## Computed ionisation energy, electron affinity and minimum direct gap of sheets that contain selenium

The table below lists ionisation energy, electron affinity and minimum direct gap for 12 sheets that contain selenium, all calculated with PBE in the unnamed plane-wave code.

```
crystal     ionisation energy (eV)  electron affinity (eV)  minimum direct gap (eV)
Sn2SeS                         4.5                   3.286                    1.311
SbAsTe2Se                      4.6                   4.311                    0.602
BiAsTe2Se                      5.0                   4.471                    0.896
HfSe2                          5.6                   4.933                    1.490
Hf4Se7S                        5.6                   4.975                    0.676
Zr2PtSe3S3                     5.6                   4.879                    0.748
BiSbSe3                        5.6                   5.046                    0.903
Zr2Se3S                        5.7                   5.202                    0.609
Ga4SeS5                        5.9                   3.759                    2.140
TiSn3SeS7                      6.5                   5.947                    0.527
ZrSn3SeS7                      6.5                   5.881                    0.635
HfSn3SeS7                      6.5                   5.838                    0.694
```

Of all entries, TiSn3SeS7 has the largest electron affinity, at 5.947 eV, and Sn2SeS the smallest, at 3.286 eV. On the whole, the electron affinity follows the ionisation energy: a crystal with a higher ionisation energy usually has a larger electron affinity. The tendency does not hold for Ga4SeS5 and HfSe2. The ionisation energy is 5.9 eV for Ga4SeS5 and 5.6 eV for HfSe2, while the electron affinity is 3.759 eV and 4.933 eV respectively, so the electron affinity of Ga4SeS5 is smaller.